Crystals with the half-Heusler structure that contain antimony: calculated minimum optical phonon frequency and elastic constant C11

The table lists the minimum optical phonon frequency and elastic constant C11 of 16 crystals with the half-Heusler structure that contain antimony. We calculate all values with PBEsol in VASP.

| crystal | min. optical phonon at Γ (cm⁻¹) | C11 (GPa) |
|---|---|---|
| LaPtSb | 92.5 | 167 |
| CaAuSb | 105.2 | 104 |
| YPtSb | 132.3 | 180 |
| MgPtSb | 136.5 | 148 |
| LuPtSb | 140.1 | 182 |
| LuPdSb | 142.3 | 161 |
| InNiSb | 142.8 | 158 |
| MgCuSb | 165.5 | 116 |
| YNiSb | 172.9 | 207 |
| ScPdSb | 173.1 | 165 |
| TaFeSb | 184.1 | 357 |
| VRuSb | 194.4 | 255 |
| ZrCoSb | 207.9 | 293 |
| NbFeSb | 211.4 | 342 |
| VFeSb | 223.1 | 310 |
| TiCoSb | 238.3 | 286 |

The minimum optical phonon frequency and the elastic constant C11 follow a common trend: where the minimum optical phonon frequency is higher, the elastic constant C11 is usually higher too. One exception is MgCuSb: its minimum optical phonon frequency is higher than that of LaPtSb (165.5 cm⁻¹ against 92.5 cm⁻¹), yet its elastic constant C11 is lower (116 GPa against 167 GPa). Averaged over the 4 crystals that contain platinum, the minimum optical phonon frequency is 125.3 cm⁻¹. The other crystals give a mean of 180.1 cm⁻¹. The minimum optical phonon frequency ranges from 92.5 cm⁻¹ for LaPtSb to 238.3 cm⁻¹ for TiCoSb.